Minimum direct gaps of crystals that contain oxygen

Calculated values of minimum direct gaps are given for 19 crystals that contain oxygen. The calculations used MS2 in GPAW 26.7.0. The geometries used were relaxed with PBE in advance. The mean atomic mass is fixed by the formula and does not depend on the calculations.

```
crystal             minimum direct gap (eV)  mean atomic mass (u)
Al2O3 (R-3)                           6.127                 20.39
SiO2 (P4_12_12)                       5.931                 20.03
HfO2 (P4_2/nmc)                       4.943                 70.16
LaLuO3 (P3m1)                         4.566                 72.38
HfO2 (Pa-3)                           4.535                 70.16
YAlO3 (P6_3/mmc)                      4.175                 32.78
LaScO3 (P3m1)                         3.988                 46.37
TiO2 (Fd-3m)                          3.688                 26.62
TiO2 (C2/m)                           3.339                 26.62
RbIO4 (I4_1/a)                        3.292                 46.06
Ba2HfTiO6 (P4/mmm)                    2.692                 59.70
PbTiO3 (Amm2)                         2.691                 60.61
TiSnPb2O6 (R3m)                       2.668                 67.70
Ca2ZrTiO6 (P4/mmm)                    2.425                 31.52
TiWBi2O8 (C2)                         2.193                 64.80
KAu3O2 (P-3m1)                        1.910                110.33
KAuSeO6 (P312)                        1.866                 45.67
MoTe2O9 (P-3m1)                       0.734                 41.26
W2MoO9 (P-3m1)                        0.650                 50.64
```

Values of minimum direct gap range from 0.650 eV for W2MoO9 to 6.127 eV for Al2O3. No clear link between the mean atomic mass and the minimum direct gap appears in these data.